This table reports calculated volume per atom and formation energy for 15 crystals of space group Immm. The calculations were made with r2SCAN in the unnamed code.

| crystal | volume per atom (Å³) | formation energy (eV/atom) |
|---|---|---|
| CdPb2TeSe2 | 28.9 | -0.5751 |
| Mg2TaO3 | 9.9 | -2.1806 |
| TaNbSi2 | 15.6 | -0.2768 |
| Ir3SnO8 | 11.0 | -1.1172 |
| Li9BiSb2 | 17.9 | -0.6955 |
| WSn3O8 | 12.1 | -1.8362 |
| ZnPb2TeSe2 | 27.3 | -0.4809 |
| Nb2PtSi2 | 15.3 | -0.7801 |
| Sc3RuC4 | 11.5 | -0.6587 |
| HgPb2TeSe2 | 29.1 | -0.4080 |
| CoIr2Si6 | 14.2 | -0.4815 |
| W3SnO8 | 11.5 | -1.8752 |
| Y2TaP3O | 19.8 | -1.5738 |
| Hf2AlSi2 | 16.6 | -0.6745 |
| Zr2GeO6 | 10.4 | -2.7407 |

A higher formation energy usually goes together with a larger volume per atom in this table. Compared with Y2TaP3O, Sc3RuC4 has a higher formation energy, -0.6587 eV/atom against -1.5738 eV/atom. Its volume per atom, however, is smaller: 11.5 Å³ for Sc3RuC4 and 19.8 Å³ for Y2TaP3O. The formation energy does not separate ZnPb2TeSe2 and CoIr2Si6 (-0.4809 eV/atom against -0.4815 eV/atom), but the volume per atom does, at 27.3 Å³ and 14.2 Å³. The series ZnPb2TeSe2 -0.4809 eV/atom, CdPb2TeSe2 -0.5751 eV/atom, HgPb2TeSe2 -0.4080 eV/atom differs in one element only, taken from successive rows of one group. The formation energy rises at some steps and falls at others. The mean formation energy is -1.8873 eV/atom for the 6 crystals that contain oxygen and -0.5590 eV/atom for the others. Whether each of these crystals can actually be made is not shown by such calculations. Some are known only on paper.